**Elastic constant C11 and transverse speed of sound across crystals that contain aluminium**

For 12 crystals that contain aluminium I calculated the elastic constant C11 and transverse speed of sound with PET-OMAD-S, using UPET. The results are in the table below.

| crystal | structure | C11 (GPa) | transverse speed of sound (km/s) |
|---|---|---|---|
| AlCuTe2 | I-42d | 73.34 | 2.0 |
| InAlSb2 | I-42d | 67.13 | 2.2 |
| AlGa4Sb5 | I-4m2 | 89.11 | 2.2 |
| Al2GaSb2As | I-4m2 | 100.12 | 2.6 |
| AlSnBrN2 | I-4m2 | 171.04 | 3.3 |
| SrAl2H2 | P-3m1 | 113.25 | 3.4 |
| Al3InP4 | P-4m2 | 136.80 | 3.5 |
| AlInO3 | R3c | 362.54 | 3.9 |
| ZrHfAlN3 | I4mm | 460.16 | 4.3 |
| Y6ScAlN8 | R-3m | 314.64 | 4.4 |
| ScAlInN3 | P3m1 | 388.82 | 4.5 |
| GaAlN2 | I-42d | 271.70 | 4.7 |

I see a general tendency for a higher transverse speed of sound to go with a higher elastic constant C11. GaAlN2 does not fit the trend. Compared with ZrHfAlN3, its transverse speed of sound is higher (4.7 km/s against 4.3 km/s), while its elastic constant C11 is lower (271.70 GPa against 460.16 GPa). Of all entries, ZrHfAlN3 has the highest elastic constant C11, at 460.16 GPa, and InAlSb2 has the lowest, at 67.13 GPa.